A look at electron affinity and mean nearest-neighbour distance across films that contain indium

We calculated electron affinity and mean nearest-neighbour distance for 15 films that contain indium with LDA, using VASP, and put the results in the table below.

| crystal | crystal structure | film | electron affinity (eV) | mean nearest-neighbour distance (Å) |
|---|---|---|---|---|
| ScInCu2O4(11-20) | P-3m1 | 6.4 Å | 4.2 | 1.8536 |
| GaIn2As3(100) | I-4m2 | 4.2 Å | 4.1 | 2.4827 |
| AlInS3(10-10) | P6_3/mmc | 10.2 Å | 5.0 | 2.3758 |
| In3AsP2(100) | Imm2 | 8.3 Å | 4.2 | 2.5209 |
| InTlSe2(101) | I4/mcm | 7.6 Å | 3.9 | 2.6716 |
| AlInAsP(11-20) | R3m | 8.1 Å | 4.3 | 2.3996 |
| Sc2InN3(100) | C2/m | 9.5 Å | 4.3 | 2.1517 |
| ScInN2(100) | C2/m | 20.4 Å | 2.8 | 2.2204 |
| GaInTe2(11-20) | R-3m | 4.2 Å | 5.0 | 2.7641 |
| Al2Ga2InAs5(010) | Imm2 | 6.1 Å | 5.1 | 2.4560 |
| InSb(11-20) | wurtzite | 11.4 Å | 4.1 | 2.7815 |
| Al2InAs3(100) | I-4m2 | 4.1 Å | 4.0 | 2.4205 |
| GaInSb2(11-20) | P3m1 | 6.6 Å | 4.7 | 2.6627 |
| InN(10-10) | wurtzite | 12.2 Å | 5.2 | 2.0909 |
| AlIn2Sb2As(010) | Imm2 | 6.6 Å | 4.9 | 2.6426 |

There's no obvious trend connecting mean nearest-neighbour distance with electron affinity in these data. Averaged over the 3 crystals that contain scandium, electron affinity comes to 3.8 eV. For all the others it's 4.5 eV. The mean nearest-neighbour distance of Al2Ga2InAs5(010) is 2.4560 Å, that of Al2InAs3(100) is 2.4205 Å, so hardly any difference. Their electron affinity, though, is 5.1 eV versus 4.0 eV. Of all the crystals listed, InN(10-10) comes out with the largest electron affinity, 5.2 eV, while ScInN2(100) has the smallest, 2.8 eV.